Calculated values of band gap, lattice parameter a and density are reported here for 12 crystals of space group I4/mcm that contain oxygen. They were obtained with SIESTA at the LDA level.

| crystal | band gap (eV) | a (Å) | density (g/cm³) |
|---|---|---|---|
| ScAlO3 | 2.659 | 5.0394 | 4.40 |
| MgTiO3 | 2.107 | 5.1947 | 3.96 |
| ScGaO3 | 2.467 | 5.2306 | 5.40 |
| SrTiO3 | 1.897 | 5.4516 | 5.30 |
| MgHfO3 | 2.071 | 5.4666 | 7.06 |
| MgSnO3 | 1.446 | 5.4668 | 5.39 |
| MgZrO3 | 1.999 | 5.5142 | 4.49 |
| ScInO3 | 1.430 | 5.6300 | 5.61 |
| SrHfO3 | 4.079 | 5.6483 | 7.98 |
| SrSbNO2 | 0.000 | 5.6835 | 6.51 |
| BaZrO3 | 3.155 | 5.8654 | 6.41 |
| SrBiNO2 | 0.000 | 5.8768 | 7.71 |

As a rule, though not in every case, the density is higher for crystals whose lattice parameter a is larger. MgZrO3 and ScGaO3 depart from this trend: MgZrO3 has the larger lattice parameter a (5.5142 Å against 5.2306 Å), yet its density is lower (4.49 g/cm³ against 5.40 g/cm³). Another such case involves ScInO3 and MgHfO3. Here ScInO3 has the larger lattice parameter a (5.6300 Å versus 5.4666 Å), whereas its density (5.61 g/cm³) is lower than that of MgHfO3 (7.06 g/cm³).